### Computed longitudinal speed of sound and band gap for selected crystals of space group Fd-3m

The values in the table were not taken from experiment but calculated with LDA in SIESTA: they gave the longitudinal speed of sound and band gap of 7 crystals of space group Fd-3m. Unlike the other columns, the mean atomic mass was not calculated but taken from the chemical formula.

\begin{tabular}{lrrr}
\hline
crystal & longitudinal speed of sound (km/s) & mean atomic mass (u) & band gap (eV) \\
\hline
Nb & 5.4 & 92.91 & 0.00 \\
TiS2 & 5.7 & 37.33 & 0.00 \\
Co3N4 & 8.1 & 33.26 & 0.00 \\
CsAlO2 & 5.9 & 47.97 & 4.63 \\
RbAlO2 & 6.5 & 36.11 & 3.44 \\
TiO2 & 8.1 & 26.62 & 3.31 \\
LiGa & 4.7 & 38.33 & 0.00 \\
\hline
\end{tabular}

On the whole, the longitudinal speed of sound was lower where the mean atomic mass was higher. This did not hold for Nb and LiGa. Although the mean atomic mass was higher for Nb (92.91 u) than for LiGa (38.33 u), the longitudinal speed of sound of Nb (5.4 km/s) was higher than that of LiGa (4.7 km/s).

With LDA, calculated band gaps tend to come out smaller than the measured values.